## Table of calculated mean nearest-neighbour distance, formation energy and density: crystals that contain selenium

We calculate the mean nearest-neighbour distance, formation energy and density of 8 crystals that contain selenium with PET-OMat-S, using UPET 0.3.1, and collect the values in the table below.

| crystal | structure | mean nearest-neighbour distance (Å) | formation energy (eV/atom) | density (g/cm³) |
|---|---|---|---|---|
| RbSr3AsSe2 | P4/mmm | 3.10 | −1.292 | 3.660 |
| KLaTi2Se6 | P4/mmm | 2.70 | −1.214 | 4.873 |
| Mg2HgSe2S | I-4m2 | 2.56 | −0.934 | 4.538 |
| MgZn4CdSe2S4 | C222 | 2.42 | −0.843 | 4.163 |
| Mg3Pb3Se4S2 | P4mm | 2.73 | −0.824 | 5.905 |
| Cd6TeSeS4 | P3m1 | 2.60 | −0.589 | 4.929 |
| NiTeSe | P3m1 | 2.49 | −0.252 | 7.193 |
| GeBi2Te2Se2 | Imm2 | 2.78 | −0.137 | 6.603 |

RbSr3AsSe2 marks the lower end of the formation energy values with −1.292 eV/atom, and GeBi2Te2Se2 the upper end with −0.137 eV/atom. Ranking the crystals by density and by formation energy gives broadly similar orders, with a higher density usually meaning a higher formation energy. KLaTi2Se6 departs from this tendency: its density is higher than that of MgZn4CdSe2S4 (4.873 g/cm³ against 4.163 g/cm³), yet its formation energy is lower (−1.214 eV/atom against −0.843 eV/atom). For KLaTi2Se6 and Cd6TeSeS4, the formation energy differs clearly (−1.214 eV/atom and −0.589 eV/atom), although the density is nearly the same (4.873 g/cm³ and 4.929 g/cm³). Among the 3 crystals that contain tellurium, the mean formation energy is −0.326 eV/atom, against −1.021 eV/atom for all other entries.